# Computed band gaps across crystals that contain sulfur

This table holds calculated band gaps for 10 crystals that contain sulfur. The method was WC, and the program was GPAW 26.7.0. Structures come from an earlier relaxation with PBEsol. The mean atomic mass is not a calculated result. It follows from the formula.

```json
[
  {"crystal": "MnCoS", "structure": "half-Heusler", "mean atomic mass (u)": 48.6, "band gap (eV)": 0.00},
  {"crystal": "Cr2HgS4", "structure": "spinel", "mean atomic mass (u)": 61.8, "band gap (eV)": 0.00},
  {"crystal": "MnS", "structure": "wurtzite", "mean atomic mass (u)": 43.5, "band gap (eV)": 0.00},
  {"crystal": "GaIn3S4", "structure": "Cmmm", "mean atomic mass (u)": 67.8, "band gap (eV)": 0.00},
  {"crystal": "IrCS4", "structure": "P2_1/c", "mean atomic mass (u)": 55.4, "band gap (eV)": 0.00},
  {"crystal": "Mg3HgTe2S2", "structure": "P3m1", "mean atomic mass (u)": 74.1, "band gap (eV)": 0.40},
  {"crystal": "CoSbS", "structure": "P2_13", "mean atomic mass (u)": 70.9, "band gap (eV)": 0.54},
  {"crystal": "Cd3Se2S", "structure": "Imm2", "mean atomic mass (u)": 87.9, "band gap (eV)": 0.56},
  {"crystal": "Fe2SbAsS2", "structure": "P-1", "mean atomic mass (u)": 62.1, "band gap (eV)": 0.58},
  {"crystal": "SnS", "structure": "Pnma", "mean atomic mass (u)": 75.4, "band gap (eV)": 0.59}
]
```

The mean atomic mass hardly separates Cr2HgS4 (61.8 u) from Fe2SbAsS2 (62.1 u). The band gap does, at 0.00 eV and 0.58 eV. In most cases, where the mean atomic mass is higher, the band gap is larger. Mg3HgTe2S2 goes against this. Its mean atomic mass is higher than that of Fe2SbAsS2 (74.1 u against 62.1 u). Yet its band gap is smaller (0.40 eV against 0.58 eV).